For 18 crystals that contain silicon I have put together the net spin moments per atom below. None of these numbers are measured. They come from WC calculations run in FLEUR. The crystal structures themselves had been relaxed beforehand with a different method, PBE. The mean atomic mass is fixed by the formula, so it is not something the calculations produced.

```json
[
  {"crystal": "La4MnFeRu2Si4", "structure": "I-42m", "net moment per atom (μB)": 0.19, "mean atomic mass (u)": 81.7},
  {"crystal": "FeCo2Si", "structure": "Heusler", "net moment per atom (μB)": 1.31, "mean atomic mass (u)": 50.4},
  {"crystal": "Co2Ni2SiGe", "structure": "P3m1", "net moment per atom (μB)": 0.00, "mean atomic mass (u)": 56.0},
  {"crystal": "Ti3V3Si2Ge", "structure": "P-62m", "net moment per atom (μB)": 0.15, "mean atomic mass (u)": 47.2},
  {"crystal": "CrCo2Si", "structure": "Heusler", "net moment per atom (μB)": 1.00, "mean atomic mass (u)": 49.5},
  {"crystal": "ZnFe6Si", "structure": "P2/m", "net moment per atom (μB)": 1.64, "mean atomic mass (u)": 53.6},
  {"crystal": "Co2SiGe", "structure": "P4/mmm", "net moment per atom (μB)": 0.23, "mean atomic mass (u)": 54.6},
  {"crystal": "EuAl2Si2", "structure": "P-3m1", "net moment per atom (μB)": 1.37, "mean atomic mass (u)": 52.4},
  {"crystal": "Sc2V2SiGe", "structure": "P4mm", "net moment per atom (μB)": 0.14, "mean atomic mass (u)": 48.8},
  {"crystal": "CoW2Si", "structure": "F-43m", "net moment per atom (μB)": 0.22, "mean atomic mass (u)": 113.7},
  {"crystal": "CoPtSiGe", "structure": "Pmm2", "net moment per atom (μB)": 0.06, "mean atomic mass (u)": 88.7},
  {"crystal": "CoSi", "structure": "CsCl type", "net moment per atom (μB)": 0.26, "mean atomic mass (u)": 43.5},
  {"crystal": "TiSi2", "structure": "fluorite", "net moment per atom (μB)": 0.00, "mean atomic mass (u)": 34.7},
  {"crystal": "PdRu4Si", "structure": "P-6m2", "net moment per atom (μB)": 0.26, "mean atomic mass (u)": 89.8},
  {"crystal": "LaMn2Si2", "structure": "I4/mmm", "net moment per atom (μB)": 0.71, "mean atomic mass (u)": 61.0},
  {"crystal": "Fe3Ni2Ir4Si3", "structure": "P-3m1", "net moment per atom (μB)": 0.86, "mean atomic mass (u)": 94.8},
  {"crystal": "Co7Si4", "structure": "P-6m2", "net moment per atom (μB)": 0.18, "mean atomic mass (u)": 47.7},
  {"crystal": "FeNi3Si2", "structure": "P-3m1", "net moment per atom (μB)": 0.16, "mean atomic mass (u)": 48.0}
]
```

The mean atomic mass does not follow the net spin moment per atom in any obvious way in this set.